The table lists the minimum optical phonon frequency, maximum zone-centre phonon frequency without LO shift and mean nearest-neighbour distance of 10 crystals of space group Cmm2, calculated with PET-OMAD-S in UPET. The mean atomic masses are determined by the formulas, not by the calculations.

| crystal | min. optical phonon at Γ (cm⁻¹) | max. phonon at Γ, no LO shift (cm⁻¹) | mean atomic mass (u) | mean nearest-neighbour distance (Å) |
|---|---|---|---|---|
| Si7Ge | 92 | 504.71 | 33.65 | 2.349 |
| Sc2Al3In3N8 | 96 | 692.45 | 39.21 | 2.000 |
| ZrSi3Ge2C2 | -53 | 765.49 | 43.10 | 2.053 |
| NbSi3Ge2C2 | -137 | 754.36 | 43.31 | 2.044 |
| TaNb2WO8 | 99 | 800.66 | 56.55 | 2.002 |
| In2B2SbP3 | 37 | 683.39 | 58.24 | 2.171 |
| TiVW2S8 | 64 | 472.07 | 60.25 | 2.324 |
| TiNbSiGe | -30 | 388.31 | 60.37 | 2.554 |
| HfTiSiGe | -50 | 357.64 | 81.77 | 2.601 |
| TiTaW2 | 55 | 215.28 | 149.12 | 2.720 |

There is a general tendency for the maximum zone-centre phonon frequency without LO shift to be lower where the mean nearest-neighbour distance is larger. The tendency does not hold for ZrSi3Ge2C2 and Sc2Al3In3N8. The mean nearest-neighbour distance of ZrSi3Ge2C2, 2.053 Å, is larger than that of Sc2Al3In3N8, 2.000 Å, but its maximum zone-centre phonon frequency without LO shift, 765.49 cm⁻¹, is higher than the 692.45 cm⁻¹ of Sc2Al3In3N8. No crystal in the table exceeds the mean nearest-neighbour distance of TiTaW2, which is 2.720 Å, and none falls below that of Sc2Al3In3N8, which is 2.000 Å. By convention, the table reports imaginary phonon frequencies as negative numbers. Any such value means that this form of the structure is not stable.